We calculated the mean nearest-neighbour distance and formation energy of 15 crystals of space group R-3m. The method was PBE, and the program was CP2K 2026.2. Unlike the other columns, the mean atomic mass is not computed. It is fixed by the composition.

```
crystal    mean atomic mass (u)  mean nearest-neighbour distance (Å)  formation energy (eV/atom)
CuW                      123.69                               2.7037                       0.427
RuRe                     143.64                               2.7323                       0.053
SbAs3                     86.63                               2.5986                       0.016
Cu3AgSe2                  76.08                               2.5777                       0.004
TaVSi2                    72.02                               2.4798                      -0.029
Al4C3                     20.57                               1.9690                      -0.119
Rh3Pb2Se2                125.87                               2.6066                      -0.206
CoRuSi4                   45.39                               2.3269                      -0.296
ZrTaGe2                  104.36                               2.6623                      -0.351
MgAu                     110.64                               2.8294                      -0.362
Nb5Al2C3                  55.45                               2.3342                      -0.590
ZrCdN2                    57.91                               2.3115                      -0.741
Ti3NbC4                   35.57                               2.1781                      -0.848
NaTlCl2                   74.57                               2.9988                      -1.454
HfTaO4                    70.57                               2.1686                      -2.931
```

The mean nearest-neighbour distance of NaTlCl2 is the largest in this set, at 2.9988 Å. At the other end, Al4C3 has a mean nearest-neighbour distance of 1.9690 Å. Crystals with a larger mean nearest-neighbour distance tend to have a higher mean atomic mass. The trend is not strict. The trend does not hold for NaTlCl2 and Rh3Pb2Se2. NaTlCl2 has a larger mean nearest-neighbour distance than Rh3Pb2Se2 (2.9988 Å and 2.6066 Å). Its mean atomic mass of 74.57 u is still lower than the 125.87 u of Rh3Pb2Se2. Cu3AgSe2 and Rh3Pb2Se2 have nearly the same mean nearest-neighbour distance, at 2.5777 Å and 2.6066 Å. Their mean atomic masses differ clearly, at 76.08 u and 125.87 u.